Below are the transverse speed of sound and volume per atom of 6 crystals that contain molybdenum. They were calculated with VASP 6.6.1, using PBEsol.

\begin{tabular}{lrrr}
\hline
crystal & structure & transverse speed of sound (km/s) & volume per atom (Å³) \\
\hline
CuPtMo2 & Pmm2 & 2.5 & 14.22 \\
MoO3 & Cmcm & 3.6 & 14.08 \\
Al2Mo & P4/mmm & 3.6 & 18.73 \\
TiRu6Mo & P4/mmm & 3.6 & 13.81 \\
Re3Mo & Pmm2 & 2.6 & 14.79 \\
Rh5Mo & P-62m & 3.3 & 13.71 \\
\hline
\end{tabular}

Comparing transverse speed of sound with volume per atom for these crystals gave no clear tendency in either direction. The largest volume per atom was found for Al2Mo, at 18.73 Å³. The smallest volume per atom belonged to Rh5Mo, at 13.71 Å³.